Volume per atom and elastic constant C11 of crystals that contain carbon

Listed: volume per atom and elastic constant C11 of 11 crystals that contain carbon, computed with HSE06 in the unnamed plane-wave code.

| crystal | structure | volume per atom (Å³) | C11 (GPa) |
|---|---|---|---|
| Gd2C | R-3m | 24.0 | 140.93 |
| Y2C | R-3m | 23.1 | 163.36 |
| Ca3MgC4N8 | R-3m | 13.6 | 111.58 |
| ZrTa2SiC4 | P3m1 | 13.6 | 294.04 |
| Ta6CN2 | P-31m | 13.4 | 485.16 |
| TiAlWC | P-3m1 | 13.3 | 339.31 |
| Mg2C | antifluorite | 13.2 | 300.98 |
| Zr3C2N | I4/mmm | 12.6 | 507.99 |
| In2Ni6C | Fm-3m | 11.8 | 209.63 |
| Ti3C2N | I4/mmm | 9.7 | 591.78 |
| CO2 | I-42d | 7.5 | 342.59 |

A tendency is seen: as the volume per atom rises, the elastic constant C11 mostly falls. Against this trend, the elastic constant C11 of Ta6CN2 (485.16 GPa) is higher than that of In2Ni6C (209.63 GPa), even though the volume per atom of Ta6CN2 (13.4 Å³) is larger than that of In2Ni6C (11.8 Å³).

The mean elastic constant C11 is 424.13 GPa for the 4 crystals that contain nitrogen and 255.83 GPa for all others. Similar volume per atom does not imply similar elastic constant C11, as shown by Ca3MgC4N8 (13.6 Å³, 111.58 GPa) and Ta6CN2 (13.4 Å³, 485.16 GPa). The highest elastic constant C11 is found for Ti3C2N (591.78 GPa), the lowest for Ca3MgC4N8 (111.58 GPa).